For 8 crystals that contain tin, maximum atomic spin moment and formation energy were calculated with PBEsol, using VASP. The results are collected below.

```
crystal	structure	max. spin moment of an atom (μB)	formation energy (eV/atom)
Co2WSnO7	Cm	2.5	-1.3711
Ru2Ge3SnO9	P4/mmm	1.2	-0.8199
Co3Ni4Sn4	P3m1	0.4	-0.0984
Fe2RuSn3	Imma	2.2	-0.0853
Fe3Ni3Sn2	P-6m2	2.2	-0.0658
Fe9NiSn2	Cmmm	2.4	0.0751
Co3Cu3Sn2	R-3m	1.5	0.0806
InCo3Au3Sn	Pmm2	1.9	0.2763
```

Co2WSnO7 has the largest maximum atomic spin moment in the table (2.5 μB), and Co3Ni4Sn4 has the smallest maximum atomic spin moment (0.4 μB). Across these crystals, the formation energy varies without a clear dependence on the maximum atomic spin moment. The mean maximum atomic spin moment is 2.3 μB among the 3 crystals that contain iron and 1.5 μB among the others.